### Basal-plane Drude plasma energy, mean nearest-neighbour distance and product of resistivity and mean free path across crystals of space group P-6m2

This table covers 11 crystals of space group P-6m2 and gives basal-plane Drude plasma energy, mean nearest-neighbour distance and product of resistivity and mean free path for each. The values come from PBEsol calculations run in the unnamed plane-wave code.

| crystal | basal-plane Drude plasma energy (eV) | mean nearest-neighbour distance (Å) | resistivity × mean free path (×10⁻¹⁶ Ω m²) |
|---|---|---|---|
| Ta2P3 | 3.3 | 2.3561 | 21.28 |
| Nb2P3 | 3.0 | 2.3576 | 22.23 |
| Ta2MoN3 | 4.4 | 2.1957 | 12.15 |
| TaNbGe2 | 4.1 | 2.5339 | 11.08 |
| In2AuSn | 7.9 | 2.9263 | 9.62 |
| Hf2TaN3 | 4.7 | 2.2392 | 10.35 |
| TiTaRu2 | 5.9 | 2.6206 | 8.28 |
| W2SiB | 4.4 | 2.3305 | 10.09 |
| TaW2N3 | 6.4 | 2.1880 | 7.95 |
| NiCu3 | 6.7 | 2.4899 | 7.23 |
| InCuSn2 | 8.3 | 2.8688 | 9.16 |

The basal-plane Drude plasma energy ranges from 3.0 eV for Nb2P3 to 8.3 eV for InCuSn2. Sort the rows by product of resistivity and mean free path, and the basal-plane Drude plasma energy mostly falls. Exceptions exist. Take In2AuSn: its product of resistivity and mean free path, 9.62 ×10⁻¹⁶ Ω m², is larger than that of TiTaRu2, 8.28 ×10⁻¹⁶ Ω m². Yet its basal-plane Drude plasma energy, 7.9 eV, is higher than that of TiTaRu2, 5.9 eV. InCuSn2 and TaW2N3 likewise go against the tendency. With 9.16 ×10⁻¹⁶ Ω m², InCuSn2 has the larger product of resistivity and mean free path of the two. TaW2N3 has 7.95 ×10⁻¹⁶ Ω m². Yet the basal-plane Drude plasma energy of InCuSn2, 8.3 eV, is higher than that of TaW2N3, 6.4 eV.